**Table of formation energy and maximum atomic spin moment for crystals of space group Pmmm**

Here 10 crystals of space group Pmmm are listed with formation energy and maximum atomic spin moment. These values were calculated in Quantum ESPRESSO 7.5 with PBEsol. The mean atomic mass is taken from the formula, not from the calculations.

```
crystal	mean atomic mass (u)	formation energy (eV/atom)	max. spin moment of an atom (μB)
Zr2MnMoB8	34.98	-0.672	2.7
Sr2CaFeO4	41.89	-2.274	2.6
CoNi2Mo	68.07	0.053	1.0
CdFePb2O4	80.83	-0.910	2.6
MnFePd2	80.91	-0.111	3.5
Fe2CoNi3Pt2	92.11	-0.156	3.0
Fe2PdPt	103.30	-0.140	2.9
Fe2Ni2PdPt3	115.09	-0.170	3.2
MnFeAu2	126.18	0.113	3.7
FeCoNi2Pt4	126.56	-0.144	3.0
```

In most pairs of crystals, the one with the larger maximum atomic spin moment also has the higher mean atomic mass. One exception is MnFePd2. Its maximum atomic spin moment of 3.5 μB exceeds the 3.0 μB of FeCoNi2Pt4. Its mean atomic mass, 80.91 u, is nevertheless lower than the 126.56 u of FeCoNi2Pt4. The mean maximum atomic spin moment is 2.3 μB for crystals that contain cobalt. There are 3 of them. The remaining crystals average 3.0 μB. The maximum atomic spin moment ranges from 1.0 μB for CoNi2Mo to 3.7 μB for MnFeAu2.